The table below lists the volume per atom, density of states near the Fermi level and formation energy of 10 crystals of space group P6/mmm, all calculated with PBE in SIESTA 5.4.2.

| crystal | volume per atom (Å³) | DOS within 0.2 eV of the Fermi level (states/eV per atom) | formation energy (eV/atom) |
|---|---|---|---|
| NbB2 | 9.30 | 0.34 | -0.768 |
| VB2 | 7.91 | 0.41 | -0.763 |
| BaAu2 | 29.32 | 0.30 | -0.738 |
| TaB2 | 9.23 | 0.35 | -0.693 |
| LaAl3Ag2 | 20.28 | 0.32 | -0.385 |
| SrZn5 | 17.82 | 0.37 | -0.223 |
| LaCu2 | 20.84 | 0.62 | -0.179 |
| BaLi5 | 28.24 | 0.82 | -0.007 |
| AgPb2 | 28.15 | 0.52 | 0.242 |
| Si2Sn | 20.76 | 0.58 | 0.437 |

A tendency can be seen for the density of states near the Fermi level to be higher in crystals whose formation energy is higher. An exception to the tendency is found in LaAl3Ag2 and VB2, where the formation energy is higher for LaAl3Ag2 (-0.385 eV/atom versus -0.763 eV/atom) while the density of states near the Fermi level of LaAl3Ag2 is lower (0.32 states/eV per atom versus 0.41 states/eV per atom). Of all the entries, BaLi5 reaches the highest density of states near the Fermi level and BaAu2 the lowest density of states near the Fermi level, at 0.82 states/eV per atom and 0.30 states/eV per atom respectively. The density of states near the Fermi level shows no steady trend through VB2 0.41 states/eV per atom, NbB2 0.34 states/eV per atom, TaB2 0.35 states/eV per atom, where a single element descends its group.